# Calculated minimum direct gap and lattice parameter b of crystals of space group Pmmm that contain oxygen

We report the minimum direct gap and lattice parameter b of 9 crystals of space group Pmmm that contain oxygen. Every value results from a calculation with PBE in CP2K.

| crystal | minimum direct gap (eV) | b (Å) |
|---|---|---|
| BaSrZrHfO6 | 3.49 | 5.916 |
| TiSi2SnO8 | 1.26 | 6.356 |
| BaSrHfTiO6 | 2.36 | 5.748 |
| BaMgZrHfO6 | 1.97 | 5.868 |
| BaCaZrHfO6 | 3.48 | 5.889 |
| SiGe2SnO8 | 0.91 | 6.428 |
| Si2GeSnO8 | 1.58 | 6.340 |
| HfSi2SnO8 | 1.66 | 6.447 |
| TiGeO4 | 1.19 | 6.489 |

The lattice parameter b and the minimum direct gap run in opposite directions: where the lattice parameter b is larger, the minimum direct gap is usually smaller. BaSrZrHfO6 and BaSrHfTiO6 illustrate a departure: the lattice parameter b is 5.916 Å for BaSrZrHfO6 and 5.748 Å for BaSrHfTiO6, but the minimum direct gap of BaSrZrHfO6 (3.49 eV) is larger than that of BaSrHfTiO6 (2.36 eV).

TiGeO4 has the largest lattice parameter b in the table (6.489 Å), and BaSrHfTiO6 has the smallest lattice parameter b (5.748 Å). BaMgZrHfO6 and BaCaZrHfO6 show that a similar lattice parameter b (5.868 Å, 5.889 Å) does not imply a similar minimum direct gap (1.97 eV, 3.48 eV). Averaged over the 4 crystals that contain barium, the lattice parameter b is 5.855 Å. The other crystals give a mean of 6.412 Å.